**Work function, mean nearest-neighbour distance and surface energy in films with (110) faces that contain carbon from calculations**

The table below gives the work function, mean nearest-neighbour distance and surface energy for 9 films with (110) faces that contain carbon. All numbers come from PBEsol calculations run in GPAW.

| crystal | crystal structure | film | work function (eV) | mean nearest-neighbour distance (Å) | surface energy (J/m²) |
|---|---|---|---|---|---|
| LaC2(110) | I4/mmm | 5.5 Å | 2.315 | 1.74 | 0.7 |
| Si3Ge2C3(110) | Fmm2 | 7.1 Å | 4.812 | 1.94 | 1.8 |
| Si2GeC(110) | Pmn2_1 | 9.2 Å | 4.354 | 2.01 | 1.5 |
| NbC(110) | zinc blende | 8.5 Å | 3.995 | 2.03 | 2.2 |
| TaVC2(110) | P4/mmm | 4.3 Å | 3.633 | 2.06 | 1.8 |
| ZrTi2CN2(110) | I4mm | 6.5 Å | 3.022 | 2.09 | 1.6 |
| HfC(110) | zinc blende | 5.3 Å | 3.465 | 2.11 | 2.2 |
| HfTiC2(110) | P4/mmm | 4.5 Å | 3.511 | 2.13 | 1.9 |
| TaC(110) | rock salt | 7.9 Å | 4.100 | 2.14 | 3.7 |

The mean nearest-neighbour distance ranges from 1.74 Å for LaC2(110) to 2.14 Å for TaC(110). Most crystals with a larger mean nearest-neighbour distance also show a higher surface energy. This does not have to hold for every pair. One exception can be seen when ZrTi2CN2(110) is compared with NbC(110). ZrTi2CN2(110) has the larger mean nearest-neighbour distance, 2.09 Å against 2.03 Å. But its surface energy is lower, 1.6 J/m² against 2.2 J/m². HfTiC2(110) and TaC(110) have nearly the same mean nearest-neighbour distance, 2.13 Å and 2.14 Å. Their surface energy, however, is clearly different: 1.9 J/m² against 3.7 J/m².